The table covers 18 crystals that contain phosphorus. Their density and band gap were obtained from calculations with r2SCAN in the unnamed code.

| crystal | structure | density (g/cm³) | band gap (eV) |
|---|---|---|---|
| Al2GaAs2P | Cm | 3.828 | 1.76 |
| GaNi5P | P4/mmm | 8.310 | 0.00 |
| ThP2 | Pnma | 7.380 | 0.00 |
| TiP2O7 | P2_1 | 2.812 | 3.33 |
| Rh2P | antifluorite | 9.418 | 0.00 |
| In5AsP2N2 | Cm | 5.685 | 0.00 |
| Ga3InAs2P2 | Fmm2 | 4.886 | 1.14 |
| Ca4Bi2PN | Amm2 | 4.878 | 0.00 |
| Al3GaInP5 | R3m | 3.249 | 1.46 |
| Al6GaP7 | Cm | 2.592 | 1.92 |
| AlB2AsP2 | P3m1 | 3.409 | 0.00 |
| Ga6Sb3As2P | P3m1 | 5.267 | 0.00 |
| Ga6Sb3AsP2 | P31m | 5.128 | 0.00 |
| TaP | P6_3/mmc | 11.059 | 0.00 |
| LiSnP | P4/nmm | 3.900 | 0.00 |
| Ga7Sb2As2P3 | R3m | 4.958 | 0.00 |
| Ga3Bi2P | Imm2 | 6.618 | 0.00 |
| In6SbAsP4 | Cm | 5.061 | 0.45 |

TaP has the highest density in the table (11.059 g/cm³), and Al6GaP7 has the lowest density (2.592 g/cm³). Crystals with a higher density tend to have a smaller band gap. Compare In6SbAsP4 and AlB2AsP2: density 5.061 g/cm³ and 3.409 g/cm³, band gap 0.45 eV and 0.00 eV. Despite the higher density, In6SbAsP4 has the larger band gap. Of the entries, 4 contain aluminium. Their mean density is 3.269 g/cm³, compared with 6.097 g/cm³ for the remainder. Al2GaAs2P and LiSnP have nearly the same density (3.828 g/cm³ and 3.900 g/cm³) but clearly different band gaps (1.76 eV and 0.00 eV).